The table below gives calculated density, band gap and bulk modulus for 12 crystals of space group P-43m, obtained with PBEsol as implemented in the unnamed plane-wave code. Please note that the mean atomic mass is fixed by the formula alone and is not one of the calculated quantities.

| crystal | mean atomic mass (u) | density (g/cm³) | band gap (eV) | bulk modulus (GPa) |
|---|---|---|---|---|
| Hg4Te3Se | 158.0 | 7.94 | 0.00 | 44.0 |
| Zn4Te3Se | 90.4 | 5.67 | 1.03 | 53.3 |
| Hg4TeS3 | 128.3 | 7.74 | 0.00 | 54.2 |
| Ga4Sb3As | 89.9 | 5.52 | 0.00 | 54.9 |
| ZnCd3Se4 | 89.8 | 5.62 | 0.62 | 55.0 |
| Zn3CdSe4 | 78.1 | 5.47 | 0.98 | 61.4 |
| Be4Te3O | 54.4 | 5.23 | 0.00 | 77.8 |
| MgZn7Si4 | 49.5 | 4.86 | 0.00 | 78.0 |
| Lu3YNi4Sb4 | 111.3 | 9.30 | 0.24 | 106.0 |
| Sc4Pd3PtSb4 | 98.4 | 7.85 | 0.17 | 114.4 |
| Zr3TiCo4Sb4 | 87.0 | 8.13 | 1.01 | 151.0 |
| Ti4NiPt3Ge4 | 93.8 | 9.37 | 0.73 | 164.8 |

The highest density in the table belongs to Ti4NiPt3Ge4 (9.37 g/cm³), and the lowest to MgZn7Si4 (4.86 g/cm³). In most cases, the entries with a higher density are also those with a higher mean atomic mass. The trend does not hold for Zr3TiCo4Sb4 and Zn4Te3Se. Although Zr3TiCo4Sb4 has the higher density of the two (8.13 g/cm³ versus 5.67 g/cm³), its mean atomic mass of 87.0 u is lower than that of Zn4Te3Se (90.4 u). Although the atoms of Zn4Te3Se are heavier than those of Zr3TiCo4Sb4, each occupies more space (26.471 Å³ against 17.786 Å³), and this is why Zn4Te3Se has the lower density. A further case is Ti4NiPt3Ge4, whose density (9.37 g/cm³) is higher than that of Hg4Te3Se (7.94 g/cm³) but whose mean atomic mass (93.8 u) is lower than that of Hg4Te3Se (158.0 u). Hg4Te3Se is less dense than Ti4NiPt3Ge4 although its atoms are heavier, because they take up more room: 33.044 Å³ per atom against 16.633 Å³. Hg4Te3Se (7.94 g/cm³) and Sc4Pd3PtSb4 (7.85 g/cm³) are almost matched in density, yet their mean atomic mass differs noticeably, at 158.0 u and 98.4 u respectively. Averaged over the 4 entries that contain zinc, the density is 5.41 g/cm³, compared with 7.63 g/cm³ for the rest. Measured band gaps are usually larger than those obtained with PBEsol.